### Crystals of two elements and their calculated Fermi velocity and density of states near the Fermi level

For 6 crystals of two elements, the table gives the Fermi velocity and density of states near the Fermi level. These are calculated values, obtained with PBE+D4 in VASP. The crystal structures used here had been relaxed beforehand with PBE. Unlike the other columns, the mean atomic mass needs no calculation of this kind, since the formula alone fixes it.

| crystal | structure | mean atomic mass (u) | mean Fermi velocity (×10⁵ m/s) | DOS within 0.2 eV of the Fermi level (states/eV per atom) |
|---|---|---|---|---|
| AlAu | R-3m | 111.98 | 11.1 | 0.4 |
| InHg | R-3m | 157.70 | 12.0 | 0.4 |
| CuSe | NiAs type | 71.26 | 5.4 | 0.6 |
| InAg3 | I4/mmm | 109.61 | 11.6 | 0.3 |
| LuSe | rock salt | 126.97 | 8.5 | 0.5 |
| CuSe | wurtzite | 71.26 | 4.5 | 0.8 |

Of all the crystals in the table, CuSe (wurtzite) has the highest density of states near the Fermi level, 0.8 states/eV per atom, and InAg3 the lowest, 0.3 states/eV per atom. In most of the table, the Fermi velocity falls as the density of states near the Fermi level rises, so that a higher density of states near the Fermi level tends to come with a lower Fermi velocity. InHg and InAg3 go against the tendency. Although the density of states near the Fermi level of InHg is higher (0.4 states/eV per atom versus 0.3 states/eV per atom), its Fermi velocity is higher than that of InAg3 (12.0 ×10⁵ m/s versus 11.6 ×10⁵ m/s). Splitting the table in two, we find a mean density of states near the Fermi level of 0.6 states/eV per atom for the 3 crystals that contain selenium and of 0.4 states/eV per atom for the rest.